# Computed values of band gaps for crystals that contain beryllium

I used GPAW with RPBE to calculate the band gaps of 10 crystals that contain beryllium. The table collects the results. The structures used here were relaxed beforehand with PBEsol. The column with the mean atomic mass is taken from the formula, not from the calculations.

| crystal | structure | band gap (eV) | mean atomic mass (u) |
|---|---|---|---|
| BeAu | P2_13 | 0.0 | 103 |
| Zn4BeCdHg2Te4Se4 | Fmm2 | 0.6 | 101 |
| Zn2BeHgTe2Se2 | Pmm2 | 0.5 | 94 |
| ZnBeTeSe | R3m | 1.7 | 70 |
| ZnBeTeSe | P3m1 | 1.3 | 70 |
| BeTe | zinc blende | 3.1 | 68 |
| BeSe | zinc blende | 3.8 | 44 |
| LiBeAgS2 | I-4m2 | 1.8 | 38 |
| BeS | zinc blende | 4.1 | 21 |
| ZnBe3O4 | Amm2 | 3.7 | 20 |

No crystal here has a band gap above that of BeS (4.1 eV) or below that of BeAu (0.0 eV). In most pairs of crystals, the one with the larger band gap has the lower mean atomic mass. I note Zn4BeCdHg2Te4Se4 and Zn2BeHgTe2Se2 as one departure from the rule. The band gap of Zn4BeCdHg2Te4Se4 (0.6 eV) is larger than that of Zn2BeHgTe2Se2 (0.5 eV), and still its mean atomic mass, 101 u, is higher than 94 u. Down the group, each replacement lowers the band gap: BeS 4.1 eV, BeSe 3.8 eV, BeTe 3.1 eV.